**Density of states near the Fermi level, surface energy, net spin moment per atom and work function of films with (110) faces that contain platinum**

Below are density of states near the Fermi level, surface energy, net spin moment per atom and work function of 13 films with (110) faces that contain platinum. All values were calculated with PBE using VASP.

```
crystal          crystal structure    film  DOS within 0.2 eV of the Fermi level (states/eV per atom)  surface energy (J/m²)  net moment per atom (μB)  work function (eV)
CoPt(110)                   P4/mmm  11.4 Å                                                       1.28                    2.1                       1.2               5.072
CuAuPtRu(110)                 Pmm2   9.0 Å                                                       1.15                    1.4                       0.1               5.192
Ni5Pt(110)                    Pmmm   8.4 Å                                                       1.71                    1.7                       0.6               5.157
Fe3Co2Pt(110)               P4/mmm   3.9 Å                                                       0.92                    2.1                       2.1               4.797
MnGaFePt(110)                F-43m   4.2 Å                                                       1.27                    1.5                       1.7               4.383
Fe2NiPt(110)                  Pmmm   4.3 Å                                                       1.09                    1.8                       1.7               4.895
MnFeCoPt(110)                 P4mm   4.1 Å                                                       0.60                    1.8                       2.3               4.707
FeNi2Pt(110)                  Pmmm   8.5 Å                                                       1.10                    1.7                       1.2               5.087
MnPtSb(110)           half-Heusler   4.4 Å                                                       0.73                    1.0                       1.4               4.399
FeNiPt2(110)                P4/mmm   5.8 Å                                                       1.38                    2.1                       1.2               5.099
Al3CoNiPt(110)                C2/m   9.7 Å                                                       0.49                    1.6                       0.0               4.524
Fe2PdPt(110)                P4/mmm   3.8 Å                                                       1.05                    1.9                       1.8               4.807
Al2CoPtRu2(110)               P4mm   6.2 Å                                                       1.00                    1.9                       0.5               4.847
```

A larger work function tends to go with a higher density of states near the Fermi level in this set. The trend breaks for Al2CoPtRu2(110) and MnGaFePt(110). Although the work function of Al2CoPtRu2(110) is larger, at 4.847 eV against 4.383 eV, its density of states near the Fermi level of 1.00 states/eV per atom is lower than the 1.27 states/eV per atom of MnGaFePt(110).